For 12 crystals of three elements, the density, density of states near the Fermi level and mean nearest-neighbour distance given below were calculated with PBE in SIESTA 5.4.2. The mean atomic mass is independent of the calculations, being determined by the formula. Densities from PBE are usually slightly too low, as its volumes are slightly larger than measured.

| crystal | density (g/cm³) | mean atomic mass (u) | DOS within 0.2 eV of the Fermi level (states/eV per atom) | mean nearest-neighbour distance (Å) |
|---|---|---|---|---|
| LiScC2 (P4/nmm) | 2.9 | 18.98 | 0.22 | 1.78 |
| Zn3CuO4 (Pm) | 5.5 | 40.46 | 0.59 | 1.98 |
| AlCoNi (half-Heusler) | 5.8 | 48.20 | 1.56 | 2.38 |
| HfMoS4 (P-4m2) | 5.9 | 67.11 | 0.17 | 2.54 |
| CuAgO4 (Amm2) | 6.0 | 39.24 | 0.81 | 2.02 |
| Zn6AlSb (R-3m) | 6.5 | 67.63 | 0.32 | 2.64 |
| InCd2C (Cmcm) | 6.8 | 87.91 | 0.31 | 2.49 |
| In2CuSn (P-3m1) | 7.2 | 102.97 | 0.42 | 2.89 |
| VW2Si6 (Fmmm) | 8.0 | 65.24 | 0.32 | 2.60 |
| La2Pd2Bi (P4/mbm) | 8.9 | 139.93 | 0.66 | 2.97 |
| Ta2NbGe6 (C222) | 9.9 | 98.95 | 0.38 | 2.69 |
| Co2NiPt3 (P-3m1) | 15.4 | 126.97 | 1.53 | 2.59 |

Crystals with a larger mean nearest-neighbour distance tend to have a higher mean atomic mass as well. One departure from this trend concerns VW2Si6 and InCd2C. Although the mean nearest-neighbour distance of VW2Si6 is larger (2.60 Å versus 2.49 Å), its mean atomic mass is lower (65.24 u versus 87.91 u).